## Tungsten vacancies in crystals that contain molybdenum and their density of states near the Fermi level and outward shift of the neighbours

Below are 11 tungsten vacancies in crystals that contain molybdenum. We calculated their density of states near the Fermi level and outward shift of the neighbours with PBEsol, using the unnamed code.

```
crystal    crystal structure                                                                defect  DOS within 0.4 eV of the Fermi level (states/eV per atom)  mean outward shift of neighbours (Å)
WMo                     Cmme  W vacancy, −1.6% biaxial strain in the (001) plane, cell of 35 atoms                                                       0.55                                 −0.02
WMoN2                   P3m1                             W vacancy (site 1 of 2), cell of 31 atoms                                                       0.40                                 −0.01
W6Mo                    C2/m                    W vacancy (next to 1 Mo and 7 W), cell of 27 atoms                                                       0.50                                 −0.03
W2MoN3                 P-6m2   W vacancy, +2% biaxial strain in the (0001) plane, cell of 23 atoms                                                       0.46                                  0.06
WMoC2                   Pmm2                                           W vacancy, cell of 31 atoms                                                       0.31                                  0.10
W4Mo3                 I4/mmm                    W vacancy (next to 4 Mo and 4 W), cell of 34 atoms                                                       0.56                                 −0.02
TaWMo                   I4mm                                           W vacancy, cell of 26 atoms                                                       0.62                                 −0.02
CrW2MoN4                  Cm                             W vacancy (site 2 of 2), cell of 23 atoms                                                       0.44                                  0.07
Al2WMo5                P-4m2                                           W vacancy, cell of 31 atoms                                                       0.54                                 −0.01
TaW2Mo2C5               P3m1                             W vacancy (site 1 of 2), cell of 39 atoms                                                       0.31                                  0.10
W3Mo2N5                   Cm                             W vacancy (site 3 of 3), cell of 29 atoms                                                       0.44                                  0.06
```

As a rule, a higher density of states near the Fermi level comes with a smaller outward shift of the neighbours. There may be exceptions. The trend is not strict. For the W vacancy in WMo the density of states near the Fermi level is 0.55 states/eV per atom, for the W vacancy in W6Mo it is 0.50 states/eV per atom. So the W vacancy in WMo has the higher density of states near the Fermi level. But the outward shift of the neighbours of the W vacancy in WMo (−0.02 Å) is larger than that of the W vacancy in W6Mo (−0.03 Å).